# Reading a table of crystals of space group P6_3/mmc: maximum atomic spin moments

Consider the following 7 crystals of space group P6_3/mmc. Their maximum atomic spin moments were calculated using SIESTA at the WC level, and the results are given in the table. All geometries were taken from earlier relaxations with PBEsol. The mean atomic mass is simply worked out from the formula, and so stands apart from the calculated values.

```
crystal  max. spin moment of an atom (μB)  mean atomic mass (u)
Co3Mo                               0.304                 68.19
ZrMn2                               0.972                 67.03
CrCoGe                              1.688                 61.19
GaCo3                               1.314                 61.63
MnCoGe                              2.497                 62.17
BaCoO3                              0.777                 48.85
Fe3Sn                               2.323                 71.56
```

No clear tendency links the maximum atomic spin moments to the mean atomic masses of these crystals. Of all the crystals listed, MnCoGe has the largest maximum atomic spin moment (2.497 μB) and Co3Mo the smallest (0.304 μB).